# Crystals of space group Cm: density and volume per atom

This table reports calculated density and volume per atom for 12 crystals of space group Cm. The calculations were made with rev-vdW-DF2 in VASP. The mean atomic mass is fixed by the formula of each crystal and is therefore not a calculated result.

```
crystal	density (g/cm³)	mean atomic mass (u)	volume per atom (Å³)
IClF6	3.6	34.5	15.992
NbWTe2S2	7.6	99.3	21.810
Nb2Sn2Se3S5	4.8	68.4	23.429
Ge2BiSb3S8	4.9	69.7	23.550
AlGa3Sb2P2	4.8	67.7	23.648
Ge8Te3SeS4	5.0	73.2	24.110
PbSnS2	6.3	97.5	25.527
ZrHf2TeSe4S	6.7	102.6	25.562
ReMoTe4	8.5	132.1	25.759
Sb4As2Te3Se	6.3	109.9	29.000
Sn2BiSb3Te8	6.6	130.9	32.992
Cd3HgTe4	6.1	131.0	35.504
```

As a tendency, the mean atomic mass and the volume per atom rise together: the crystals whose mean atomic mass is higher are mostly those whose volume per atom is larger. Compared with AlGa3Sb2P2, NbWTe2S2 has a higher mean atomic mass, 99.3 u against 67.7 u. Its volume per atom, however, is smaller: 21.810 Å³ for NbWTe2S2 and 23.648 Å³ for AlGa3Sb2P2. ReMoTe4 and Cd3HgTe4 have nearly the same mean atomic mass (132.1 u and 131.0 u), yet their volumes per atom differ clearly: 25.759 Å³ against 35.504 Å³. The volume per atom is largest for Cd3HgTe4 and smallest for IClF6, with values of 35.504 Å³ and 15.992 Å³.